The table lists the volume per atom, band gap and maximum zone-centre phonon frequency without LO shift of 7 crystals that contain potassium. All values were calculated with r2SCAN+D4 in the unnamed code.

\begin{tabular}{lrrrr}
\hline
crystal & structure & volume per atom (Å³) & band gap (eV) & max. phonon at Γ, no LO shift (cm⁻¹) \\
\hline
KMg2InS4 & I-42m & 24.657 & 3.0 & 340.30 \\
K3SI & R3 & 42.586 & 2.2 & 228.97 \\
K4Br3Cl & Im-3m & 29.922 & 5.0 & 131.90 \\
KClO3 & P2\_1/m & 16.635 & 5.9 & 991.70 \\
KNa2AgO2 & I4mm & 17.996 & 2.2 & 539.08 \\
KCl & rock salt & 30.796 & 5.9 & 148.72 \\
KBiO2 & P4mm & 17.420 & 1.3 & 340.50 \\
\hline
\end{tabular}

The maximum zone-centre phonon frequency without LO shift mostly runs against the volume per atom. A larger volume per atom usually comes with a lower maximum zone-centre phonon frequency without LO shift. Compare K3SI with K4Br3Cl. With 42.586 Å³ against 29.922 Å³, K3SI has the larger volume per atom. Its maximum zone-centre phonon frequency without LO shift, however, is higher, at 228.97 cm⁻¹ against 131.90 cm⁻¹.

K3SI has the largest volume per atom in the table, 42.586 Å³. The smallest volume per atom belongs to KClO3, at 16.635 Å³. The 3 crystals that contain oxygen have a mean volume per atom of 17.350 Å³. For the others, the mean is 31.990 Å³.